### Table: formation energy and volume per atom for crystals of space group Pmm2

With PBE in CP2K 2026.2, the formation energy and volume per atom were calculated for 14 crystals of space group Pmm2. The results are listed in the table. A note on the mass column. No calculation is needed for it. It comes from the chemical formula alone.

| crystal | formation energy (eV/atom) | mean atomic mass (u) | volume per atom (Å³) |
|---|---|---|---|
| HfNb2MoN4 | −1.176 | 64.5 | 10.74 |
| Ta2O5 | −2.873 | 63.1 | 12.50 |
| NbAlPb2O6 | −2.076 | 63.0 | 12.71 |
| BaTi2PbO6 | −2.699 | 53.6 | 13.85 |
| CoPtSiGe | −0.245 | 88.7 | 14.02 |
| TiAl3 | −0.251 | 32.2 | 16.25 |
| TaNb3As2P2 | −0.823 | 83.9 | 16.95 |
| NiAg5Sn2 | 0.051 | 104.4 | 18.48 |
| Ge4Te2SeS | −0.162 | 82.1 | 25.39 |
| AlInSbP | −0.226 | 73.6 | 28.11 |
| Zn2Hg2Te3Se | −0.418 | 124.2 | 31.77 |
| GeBi2Te2Se2 | −0.142 | 129.1 | 33.54 |
| CsInTeSe | −0.671 | 113.6 | 45.19 |
| CsBiTeSe | −0.478 | 137.1 | 52.12 |

A rough rule holds in this set. A larger volume per atom tends to come with a higher mean atomic mass. Treat it as a tendency only. Here is a case that breaks the rule. TiAl3 has a volume per atom of 16.25 Å³, HfNb2MoN4 one of 10.74 Å³. So the volume per atom is larger for TiAl3. Its mean atomic mass is 32.2 u, though, and that is lower than 64.5 u for HfNb2MoN4. In this table, 5 crystals contain selenium. Their mean volume per atom is 37.60 Å³. The remaining crystals average 15.96 Å³. For CsBiTeSe the volume per atom is 52.12 Å³. No crystal in the table goes above that. For HfNb2MoN4 it is 10.74 Å³, and none goes below.